# Band gaps across crystals that contain oxygen, calculated values

I ran PBEsol+D3(BJ) calculations in the unnamed code for 9 crystals that contain oxygen and collected their band gaps in the table below. Mean atomic mass is fixed by the formula, so it is not a result of these calculations.

```
crystal,mean atomic mass (u),band gap (eV)
SnO (C2),67.4,0.00
SnO (P4/nmm),67.4,0.00
CeO2 (fluorite),57.4,2.04
TeO2 (P2_12_12_1),53.2,2.90
ZrO2 (fluorite),41.1,3.37
CdAl2O4 (spinel),32.9,2.84
CaTiO3 (Pnma),27.2,2.46
ZnAl2O4 (spinel),26.2,4.10
MgAl2O4 (spinel),20.3,5.37
```

Crystals with a larger band gap tend to have a lower mean atomic mass, though not in every case. One exception is TeO2: its band gap is larger than that of CaTiO3 (2.90 eV against 2.46 eV), yet its mean atomic mass is higher (53.2 u against 27.2 u). Averaged over the 3 crystals that contain aluminium, the band gap is 4.10 eV, against 1.79 eV for the rest.